Calculations with PBE+D3(BJ) in VASP were carried out for 10 crystals that contain sulfur. The resulting volume per atom and density are summarized in the table. Unlike the other quantities, the mean atomic mass was not calculated but derived from the formula.

```
crystal             mean atomic mass (u)  volume per atom (Å³)  density (g/cm³)
Ti3SnS8 (P-3m1)                    43.23                19.308              3.7
ZrSO (P-4m2)                       46.43                19.168              4.0
ZrTiSe2S2 (P3m1)                   60.19                21.086              4.7
ZrMo3S8 (P-6m2)                    52.96                18.227              4.8
TiV3Se4S4 (P-6m2)                  53.73                18.308              4.9
WMoSn2S8 (Pmm2)                    64.47                19.546              5.5
ZrHfTeSeS2 (Pm)                    90.07                24.765              6.0
Mo2TeSe2S (P2_1/m)                 84.92                20.695              6.8
ZrPt3Se4S4 (P3m1)                  93.38                19.660              7.9
LuS (NiAs type)                   103.52                19.277              8.9
```

The density is highest for LuS (8.9 g/cm³) and lowest for Ti3SnS8 (3.7 g/cm³). A broad positive relation between mean atomic mass and density is seen: the crystals with a higher mean atomic mass mostly show a higher density. Counter to the trend, ZrTiSe2S2 shows a density of 4.7 g/cm³, which is lower than the 4.8 g/cm³ found for ZrMo3S8, even though ZrTiSe2S2 has the higher mean atomic mass (60.19 u against 52.96 u). Averaged over the 3 crystals that contain titanium, the density is 4.4 g/cm³. For the other crystals, the average is 6.3 g/cm³.